For 6 crystals that contain iridium, the densities were calculated with revPBE. The calculations were done in GPAW. The table shows the results. The mean atomic mass column was not calculated. It comes from the formula of each crystal.

```
crystal            density (g/cm³)  mean atomic mass (u)
PtIr (R-3m)                   21.2                193.65
IrSn (NiAs type)              12.9                155.47
Nb4Cu3Ir (P4/mmm)             10.1                 94.31
Ti4Cu3Ir (P4/mmm)              8.0                 71.79
Al5Ir (R-3c)                   5.8                 54.52
Al6CuIr (P-6m2)                5.5                 52.21
```

I sorted the table once by density and once by mean atomic mass. Both sortings give the same order, without exception. PtIr has a density of 21.2 g/cm³. This is the highest density in the table. Al6CuIr has the lowest density, at 5.5 g/cm³. Of the crystals in the table, 3 contain copper. Their mean density is 7.9 g/cm³. The mean density of all others is 13.3 g/cm³.